This section looks at 7 crystals of space group F-43m that contain fluorine. For each of them, the band gap and maximum atomic spin moment were calculated with PBEsol, using Quantum ESPRESSO.

| crystal | band gap (eV) | max. spin moment of an atom (μB) |
|---|---|---|
| CsRbMnHgF6 | 1.296 | 2.47 |
| CsKMnF6 | 2.642 | 2.37 |
| CsNaMnF6 | 2.633 | 2.37 |
| CsRbKCrF6 | 2.285 | 2.35 |
| VInAgF6 | 0.000 | 0.79 |
| VTlAgF6 | 0.000 | 0.78 |
| NaVAgF6 | 0.000 | 0.78 |

As a rough trend, the band gap is larger for crystals whose maximum atomic spin moment is larger. An exception is CsRbMnHgF6: its maximum atomic spin moment is larger than that of CsKMnF6 (2.47 μB against 2.37 μB), yet its band gap is smaller (1.296 eV against 2.642 eV). Taking only the 3 crystals that contain vanadium, the mean band gap comes out as 0.000 eV, compared with 2.214 eV for the remaining ones.